Exciton binding energy and refractive index at 589 nm with excitons of crystals that contain fluorine

We ran HSE06+BSE calculations in VASP for 17 crystals that contain fluorine. The table gives the resulting exciton binding energy and refractive index at 589 nm with excitons for each of them. The atomic positions and cell shapes were relaxed with r2SCAN first.

```
crystal	binding energy of the lowest direct exciton (eV)	refractive index at 589 nm, with excitons
ZrZnF6 (R-3)	2.55	1.6
CaF2 (rutile)	1.77	1.5
CaF2 (Pnnm)	1.77	1.5
ZnAgF3 (cubic perovskite)	1.64	1.7
Ca3PbF8 (Pm-3m)	1.44	1.7
KZnF3 (cubic perovskite)	1.40	1.5
CaF2 (P-62m)	1.40	1.6
BaF2 (P-62m)	1.15	1.7
RbZnF3 (cubic perovskite)	1.14	1.6
CaPbF4 (P4/mmm)	1.12	1.8
Ca4ClF7 (Pm)	1.10	1.6
Ca2Cl3F (Pmn2_1)	0.99	1.8
CaPb3F8 (Pm-3m)	0.99	1.9
SrHF (P4/nmm)	0.99	1.8
CaHF (P4/nmm)	0.87	1.8
PbF2 (fluorite)	0.82	2.0
ZnTlF3 (cubic perovskite)	0.59	2.0
```

In most cases, the crystal with the larger exciton binding energy has the lower refractive index at 589 nm with excitons. An exception: ZrZnF6 has an exciton binding energy of 2.55 eV and KZnF3 one of 1.40 eV, so the exciton binding energy of ZrZnF6 is larger. Even so, the refractive index at 589 nm with excitons of ZrZnF6 (1.6) is higher than that of KZnF3 (1.5). The exciton binding energy is largest for ZrZnF6 (2.55 eV) and smallest for ZnTlF3 (0.59 eV).